Calculated values of elastic constant C11, shear modulus and minimum optical phonon frequency for 10 crystals that contain zinc are collected in the table. The calculations used PET-OMat-S in UPET 0.3.1.

| crystal | C11 (GPa) | shear modulus (GPa) | min. optical phonon at Γ (cm⁻¹) |
|---|---|---|---|
| ZnCo6P4 (P-6m2) | 332.47 | 82.8 | 105 |
| MnZn6O8 (Fm-3m) | 203.07 | 55.5 | 73 |
| ZnNiCuPd (F-43m) | 167.90 | 41.4 | 161 |
| ZnCo4NiS8 (F-43m) | 158.36 | 37.2 | 109 |
| MgZn2Se2S (P-3m1) | 108.97 | 34.3 | -119 |
| Mg2Zn5CdS8 (R3m) | 98.81 | 26.2 | 27 |
| MgZn3Te2Se2 (P3m1) | 71.81 | 19.3 | 19 |
| BaSrZnAs2 (P3m1) | 63.33 | 17.6 | 58 |
| ZnCd3N (Pm-3m) | 72.04 | 10.1 | -44 |
| Li3Zn (Fm-3m) | 25.13 | 7.8 | 168 |

Comparing the shear modulus with the minimum optical phonon frequency row by row gives no clear pattern.

In the phonon table, a negative frequency stands for an imaginary one. Any such entry means that the structure is not stable in this form.